**Band gaps of selected crystals of space group R-3m**

Using r2SCAN+D4 within VASP 6.6.1, we calculated the band gaps of 8 crystals of space group R-3m. The results are collected in the table. All calculations were performed on structures previously relaxed at the PBE+D3(BJ) level. The mean atomic mass is not a computed quantity but follows directly from the chemical formula.

\begin{tabular}{lrr}
\hline
crystal & mean atomic mass (u) & band gap (eV) \\
\hline
CdCl2 & 61.1 & 4.1 \\
Bi2SeO2 & 105.8 & 1.4 \\
MgAl2S4 & 29.5 & 2.5 \\
Bi2TeO2 & 115.5 & 0.0 \\
Sb2Se3 & 96.1 & 0.0 \\
Bi2SO2 & 96.4 & 1.5 \\
Sb2S3 & 67.9 & 0.4 \\
Sb2TeSe2 & 105.8 & 0.3 \\
\hline
\end{tabular}

With some exceptions, the crystals with a higher mean atomic mass show a smaller band gap. One departure from the trend concerns Bi2SeO2 and Sb2Se3: the mean atomic mass of Bi2SeO2 is higher (105.8 u versus 96.1 u), yet its band gap (1.4 eV) is larger than that of Sb2Se3 (0.0 eV). Descending one group of the periodic table, as in Bi2SO2 1.5 eV, Bi2SeO2 1.4 eV, Bi2TeO2 0.0 eV, the band gap falls monotonically. Separating the 3 crystals that contain antimony from the rest gives mean band gap values of 0.2 eV and 1.9 eV, respectively.